This memo covers 12 films that contain indium. Their electron affinity, ionisation energy and minimum direct gap come from PBEsol calculations run in Quantum ESPRESSO and are given in the table that follows. Keep in mind that the geometries come from an earlier relaxation with PBE.

| crystal | crystal structure | film | electron affinity (eV) | ionisation energy (eV) | minimum direct gap (eV) |
|---|---|---|---|---|---|
| GaInAsP(11-20) | P3m1 | 6.2 Å | 4.4 | 5.421 | 1.380 |
| GaInP2(11-20) | P3m1 | 8.1 Å | 3.8 | 5.449 | 1.613 |
| In2Se3(110) | Imm2 | 11.6 Å | 4.8 | 6.026 | 1.233 |
| Al2Ga2InAs5(11-20) | R3m | 4.1 Å | 3.7 | 5.395 | 1.796 |
| In2TeC(11-20) | R3m | 8.0 Å | 4.3 | 4.920 | 0.693 |
| InP(11-20) | wurtzite | 14.7 Å | 4.3 | 5.233 | 0.962 |
| AgInTe2(100) | P-42_1m | 14.7 Å | 4.3 | 5.131 | 0.787 |
| In2O3(0001) | R-3c | 7.4 Å | 5.2 | 6.646 | 1.460 |
| In3SbP2(010) | Imm2 | 13.1 Å | 4.3 | 4.636 | 0.356 |
| AlIn2As3(100) | I-4m2 | 8.5 Å | 4.1 | 5.017 | 0.944 |
| In2CS(11-20) | R3m | 7.7 Å | 4.4 | 4.978 | 0.644 |
| InCuSe2(110) | I-42d | 6.2 Å | 4.4 | 5.215 | 0.926 |

In most rows, a higher ionisation energy is paired with a larger minimum direct gap. Treat this as a tendency, not a rule. When In2Se3(110) and Al2Ga2InAs5(11-20) are compared, the tendency is reversed: In2Se3(110) has the higher ionisation energy, 6.026 eV against 5.395 eV, yet its minimum direct gap is smaller, 1.233 eV against 1.796 eV. The largest minimum direct gap in the table belongs to Al2Ga2InAs5(11-20), and the smallest minimum direct gap belongs to In3SbP2(010). For the 3 crystals that contain gallium, the mean minimum direct gap comes to 1.596 eV. For all others it comes to 0.889 eV.